Distance to the site's neighbours and change in volume per atom across point defects in crystals that contain tellurium, as calculated

The table below lists the distance to the site's neighbours and change in volume per atom of 17 point defects in crystals that contain tellurium, all calculated with rVV10 in the unnamed code.

| crystal | crystal structure | defect | mean distance to neighbours (Å) | change in volume (%) |
|---|---|---|---|---|
| Sb2Te3 | R-3m | Sc-doped, cell of 35 atoms | 2.9936 | −0.321 |
| WMoTe4 | P-3m1 | 12.5% P | 2.4449 | −3.493 |
| Y2Ge2Te5 | P-3m1 | Al-doped, cell of 36 atoms | 3.0108 | −0.413 |
| ZrPtTeS3 | P3m1 | 8.33% As | 2.5567 | 0.397 |
| BiTe | P-3m1 | S-doped, cell of 36 atoms | 2.8465 | −1.097 |
| GeBi2Te4 | R-3m | P-doped, cell of 28 atoms | 2.7759 | −2.297 |
| GeSb2Te2Se2 | R3m | 5.56% As | 2.8088 | −0.267 |
| W2Mo2TeS7 | P3m1 | Cl-doped, cell of 36 atoms | 2.5808 | 0.180 |
| Ge2Sb2Te5 | P-3m1 | In-doped, cell of 36 atoms | 3.1337 | 0.454 |
| HfTe2 | CdI2 type | Zr-doped, cell of 27 atoms | 2.9376 | −0.065 |
| PbSb4Te7 | P-3m1 | 25% Sn | 3.1712 | −0.687 |
| Mo4Te5Se3 | Cm | 10% As | 2.5627 | −2.073 |
| SnSb2Te4 | R-3m | 25% Ga | 3.1399 | −1.724 |
| GeSb4Te7 | P-3m1 | Cd-doped, cell of 48 atoms | 3.1120 | −0.908 |
| Ge2As2Te5 | P-3m1 | 25% Sb | 3.1179 | 2.264 |
| WMo3Te8 | P-6m2 | Se-doped, cell of 36 atoms | 2.5851 | −0.778 |
| TiTe2 | CdI2 type | Sb-doped, cell of 27 atoms | 2.9928 | 3.343 |

The largest change in volume per atom in the table belongs to Sb-doped TiTe2, at 3.343 %, and the smallest change in volume per atom to WMoTe4 with 12.5% P, at −3.493 %. In this table, distance to the site's neighbours and change in volume per atom show no clear relation. Similar distances to the site's neighbours, 3.0108 Å for Al-doped Y2Ge2Te5 and 2.9928 Å for Sb-doped TiTe2, go here with clearly different changes in volume per atom, −0.413 % and 3.343 %.